# Calculated maximum gap near the Fermi level and substitution energy of point defects in crystals that contain carbon

Calculations with r2SCAN in VASP 6.6.1 gave the maximum gap near the Fermi level and substitution energy listed here for 17 point defects in crystals that contain carbon.

| crystal | crystal structure | defect | max. gap near the Fermi level (eV) | substitution energy (eV) |
|---|---|---|---|---|
| LiC | Immm | N-doped, cell of 32 atoms | 3.195 | -0.4 |
| GeC | R3m | In-doped, cell of 30 atoms | 1.994 | 2.4 |
| Sc4C3 | I-43d | As-doped, cell of 28 atoms | 0.452 | 0.1 |
| Si7Ge6C | R3 | Al-doped, cell of 28 atoms | 0.646 | 0.7 |
| Si3SnC4 | P-43m | N-doped, cell of 32 atoms | 1.703 | 0.0 |
| GeC7 | P-43m | B-doped, cell of 64 atoms | 2.728 | -4.4 |
| Ca2SiCO6 | R32 | Mg-doped, cell of 40 atoms | 4.518 | 1.4 |
| AgBC4N4 | P-43m | Zn-doped, cell of 40 atoms | 4.345 | 3.2 |
| SiGe5C6 | P31m | N-doped, cell of 36 atoms | 2.394 | 0.9 |
| TiSi4C5 | Cm | B-doped, cell of 30 atoms | 1.594 | 2.9 |
| HfSiC2 | P3m1 | P-doped, cell of 36 atoms | 1.378 | -0.7 |
| C | Ia-3 | B-doped, cell of 32 atoms | 2.318 | 1.5 |
| SiC | P6_3mc | Re-doped, cell of 32 atoms | 1.069 | 5.1 |
| CdCN2 | R-3m | Zn-doped, cell of 32 atoms | 2.605 | -0.1 |
| CuCSN | R3m | Se-doped, cell of 32 atoms | 2.367 | 0.6 |
| CN | Pnnm | B-doped, cell of 32 atoms | 3.607 | -2.0 |
| MnCN2 | R-3m | P-doped, cell of 32 atoms | 1.461 | 2.4 |

Within this table, the substitution energy does not follow the maximum gap near the Fermi level in any clear way. Of all entries, Mg-doped Ca2SiCO6 has the largest maximum gap near the Fermi level (4.518 eV) and As-doped Sc4C3 the smallest (0.452 eV).